This step of the workflow collects the minimum optical phonon frequency and lattice parameter c of 6 crystals of space group I-42d that contain selenium, each calculated with PBE using the unnamed code.

```
crystal	min. optical phonon at Γ (cm⁻¹)	c (Å)
InCuSe2	57	11.8108
LiInSe2	63	11.8641
KInSe2	42	9.6356
InAgSe2	28	12.0736
GaCuSe2	62	11.2602
AlAgSe2	28	11.1239
```

The values in the table do not show any clear tendency linking the lattice parameter c with the minimum optical phonon frequency.